Table entries give the densities of states near the Fermi level for 15 crystals that contain silver. These values come from r2SCAN calculations carried out in GPAW. The geometries used here come from an earlier relaxation with PBEsol. The mean atomic mass is determined by the formula and does not depend on the calculations.

```
crystal      structure  mean atomic mass (u)  DOS within 0.2 eV of the Fermi level (states/eV per atom)
GaAg6Sb           Pmm2                 104.8                                                      0.248
Ca4Li2CdAg        R-3m                  49.3                                                      0.855
NaAg2Sb        Heusler                  90.1                                                      0.094
Ti4CuAg         P4/mmm                  60.5                                                      0.545
InAg              R-3m                 111.3                                                      0.362
AgSiB         P6_3/mmc                  48.9                                                      0.140
In2Ni3Ag         P-6m2                  85.6                                                      0.551
NbAg           WC type                 100.4                                                      0.771
InAgAu             R3m                 139.9                                                      0.301
InCuAgSn            Pm                 101.2                                                      0.324
InAgSe2           R-3m                  95.2                                                      0.207
Ag3IO            Pm-3m                  93.3                                                      0.164
AgMo3       Cu3Au type                  98.9                                                      0.542
Ga4Ag            P-6m2                  77.4                                                      0.308
AlAg              Cmmm                  67.4                                                      0.244
```

Knowing the density of states near the Fermi level of a crystal in this table says little about its mean atomic mass.